**Formation energy, minimum direct gap, volume per atom and maximum zone-centre phonon frequency without LO shift for a set of crystals of space group P-4m2**

PBEsol calculations in GPAW give the formation energy, minimum direct gap, volume per atom and maximum zone-centre phonon frequency without LO shift of the 10 crystals of space group P-4m2 listed here.

| crystal | formation energy (eV/atom) | minimum direct gap (eV) | volume per atom (Å³) | max. phonon at Γ, no LO shift (cm⁻¹) |
|---|---|---|---|---|
| NbAlO4 | −2.72 | 2.22 | 9.712 | 718.53 |
| SiSnC2 | 0.34 | 2.00 | 12.885 | 708.50 |
| HfTiN2F2 | −2.13 | 2.37 | 10.501 | 654.43 |
| YNbO4 | −3.06 | 2.11 | 11.200 | 645.50 |
| ScZnAlC2 | 0.34 | 0.52 | 13.159 | 565.68 |
| Al4AsP3 | −0.54 | 1.36 | 21.111 | 457.25 |
| Al2SbP | −0.29 | 0.55 | 24.491 | 385.28 |
| YCuS2 | −1.22 | 1.61 | 22.471 | 316.60 |
| NaIn3P2Te2 | −0.34 | 0.44 | 30.758 | 306.77 |
| CsKCdSe2 | −0.63 | 1.18 | 34.181 | 144.31 |

In most cases, the crystals with the higher maximum zone-centre phonon frequency without LO shift have the smaller volume per atom. Exceptions exist. For SiSnC2, the maximum zone-centre phonon frequency without LO shift is 708.50 cm⁻¹ and the volume per atom 12.885 Å³, for HfTiN2F2 they are 654.43 cm⁻¹ and 10.501 Å³, so the maximum zone-centre phonon frequency without LO shift of SiSnC2 is higher while its volume per atom is larger.